Crystals of space group Pmm2 that contain nitrogen: formation energy and lattice parameter a

The numbers below are calculated, not measured. They give formation energy and lattice parameter a for 9 crystals of space group Pmm2 that contain nitrogen, from PBE+D3(BJ) runs in Quantum ESPRESSO.

| crystal | formation energy (eV/atom) | a (Å) |
|---|---|---|
| AlGaIn2N4 | −0.1690 | 3.56 |
| AlGaP2N4 | 0.0247 | 3.35 |
| InB3P2N2 | 0.2615 | 3.11 |
| GaB3P2N2 | −0.0342 | 3.03 |
| AlB3P2N2 | −0.1718 | 3.02 |
| AlGaB2N4 | −0.1890 | 2.94 |
| AlB3N4 | −0.8435 | 2.64 |
| B3SbN4 | −0.0355 | 2.64 |
| AlB7N8 | −1.0066 | 2.58 |

There is a rough trend. A larger lattice parameter a mostly comes with a higher formation energy. Compare AlGaIn2N4 with InB3P2N2. AlGaIn2N4 has a larger lattice parameter a (3.56 Å against 3.11 Å). Its formation energy, though, is lower: −0.1690 eV/atom against 0.2615 eV/atom. Likewise for AlB3P2N2 and B3SbN4. For AlB3P2N2 the lattice parameter a is 3.02 Å, for B3SbN4 it is 2.64 Å. So AlB3P2N2 has the larger lattice parameter a. But the formation energy of AlB3P2N2 (−0.1718 eV/atom) is lower than that of B3SbN4 (−0.0355 eV/atom). AlGaIn2N4 has the largest lattice parameter a, at 3.56 Å. AlB7N8 has the smallest, at 2.58 Å.